**Screening of films with (11-20) faces that contain silver by mean nearest-neighbour distance and surface energy**

The table below lists the mean nearest-neighbour distance and surface energy of 10 films with (11-20) faces that contain silver, all calculated with PET-MAD-S 1.6 in UPET.

```
crystal         crystal structure    film  mean nearest-neighbour distance (Å)  surface energy (J/m²)
AlAgS2(11-20)                P3m1  12.2 Å                               2.3457                  0.391
CuAg(11-20)                  R-3m   8.3 Å                               2.5853                  1.245
LiAgF2(11-20)            P6_3/mmc   7.3 Å                               2.0319                  0.678
GaAgO2(11-20)                R-3m   7.5 Å                               1.9490                  1.110
CoAgO2(11-20)                R-3m   8.5 Å                               1.9141                  1.700
Ag3Pd(11-20)                P-6m2   8.5 Å                               2.7649                  1.235
Ag(11-20)                P6_3/mmc   4.3 Å                               2.7976                  1.105
AgAu2(11-20)                P-3m1   5.8 Å                               2.7580                  1.060
AgInTe2(11-20)                R3m   4.7 Å                               2.7239                  0.186
AlAg(11-20)                  R-3m   7.3 Å                               2.7358                  1.057
```

Among these crystals, CoAgO2(11-20) has the highest surface energy, at 1.700 J/m², while AgInTe2(11-20) has the lowest surface energy, at 0.186 J/m². We see no clear connection between the mean nearest-neighbour distance and the surface energy across these crystals. AgInTe2(11-20) and AlAg(11-20) have nearly the same mean nearest-neighbour distance (2.7239 Å and 2.7358 Å), but their values of surface energy differ clearly: 0.186 J/m² against 1.057 J/m².